### Outward shift of the neighbours, gap between filled and empty levels and defect formation energy of point defects in crystals that contain silicon

Values of outward shift of the neighbours, gap between filled and empty levels and defect formation energy for 14 point defects in crystals that contain silicon. They were calculated in VASP with PBE.

| crystal | crystal structure | defect | mean outward shift of neighbours (Å) | gap between filled and empty levels (eV) | defect formation energy (eV) |
|---|---|---|---|---|---|
| Si11Ge2Sn3 | R3m | Sn-on-Ge antisite (next to 1 Si and 3 Sn), cell of 48 atoms | 0.15 | 0.00 | 0.6 |
| SiS2 | I-42d | S-on-Si antisite, cell of 24 atoms | 0.13 | 1.00 | 5.2 |
| Mg4SiGe | R-3m | Ge-on-Mg antisite (next to 3 Ge and 1 Si), +1.6% biaxial strain in the (0001) plane, cell of 24 atoms | 0.01 | 0.00 | 1.1 |
| ZnSiN2 | P3m1 | N-on-Si antisite, cell of 36 atoms | 0.00 | 0.00 | 3.1 |
| Co4Si3Ge | R3 | Si-on-Ge antisite, cell of 32 atoms | -0.03 | 0.00 | -0.9 |
| SiC | I-4m2 | C vacancy, −1.2% biaxial strain in the (001) plane, cell of 31 atoms | -0.06 | 0.10 | 3.5 |
| SiGe5N8 | Pm | N vacancy (site 4 of 8), cell of 27 atoms | -0.10 | 0.00 | 2.4 |
| K6Si2O7 | P2_1/c | O vacancy (site 2 of 4), cell of 29 atoms | -0.10 | 2.15 | 5.6 |
| Si | diamond | Si vacancy, cell of 53 atoms | -0.12 | 0.00 | 3.3 |
| Ti5SiN8 | I-4 | Si-on-Ti antisite (site 1 of 2), cell of 28 atoms | -0.15 | 1.15 | 0.7 |
| Si2SnC3 | P3m1 | C-on-Si antisite (site 2 of 2), cell of 24 atoms | -0.18 | 0.62 | 4.7 |
| Si7SnC8 | Pm | C-on-Si antisite (site 5 of 7), cell of 32 atoms | -0.18 | 1.31 | 4.3 |
| Si7Sn | P-43m | Si vacancy (next to 3 Si and 1 Sn), cell of 31 atoms | -0.35 | 0.00 | 2.3 |
| Si2Ge | P3m1 | Si vacancy (site 5 of 8), cell of 47 atoms | -0.54 | 0.00 | 3.0 |

The outward shift of the neighbours does not follow the defect formation energy in any clear way in these data. The Sn-on-Ge antisite in Si11Ge2Sn3 has the largest outward shift of the neighbours in the table, 0.15 Å. The Si vacancy in Si2Ge has the smallest outward shift of the neighbours, -0.54 Å.

The defects are neutral. Their energies are for atoms exchanged with the pure elements.